Crystals that contain oxygen: band gap, mean nearest-neighbour distance and effective electron mass

Here is a table of 14 crystals that contain oxygen with their band gap, mean nearest-neighbour distance and effective electron mass, all calculated with r2SCAN in GPAW.

```
crystal,structure,band gap (eV),mean nearest-neighbour distance (Å),electron mass (mₑ)
SiGe3N4O2,P1,3.9,1.74,0.37
Ta2O5,Pbam,3.5,1.86,0.73
ZrHfO4,R-3m,4.0,2.19,0.96
Hf2SiGeO8,Cmm2,3.4,1.87,0.73
Si3GeO8,C2/m,4.8,1.78,0.48
TiSiO4,F-43m,4.6,1.66,3.93
SiGe2SnO8,C2/c,2.7,1.84,0.29
LuAgO2,R-3m,2.5,2.11,0.52
BaCaHf2O6,Pmm2,4.1,2.17,0.63
ScGaIn2O6,R3,3.1,2.03,0.31
LuYAl2O6,R3,4.9,2.00,0.49
NaZnCO3F,P-6m2,2.8,1.62,0.45
YCuO2,R-3m,2.9,1.94,0.67
Lu2TaNbO8,I-4m2,4.8,1.90,1.05
```

Looking at the mean nearest-neighbour distance, the range runs from 1.62 Å for NaZnCO3F up to 2.19 Å for ZrHfO4. In this table there is no clear relation between the effective electron mass and the mean nearest-neighbour distance.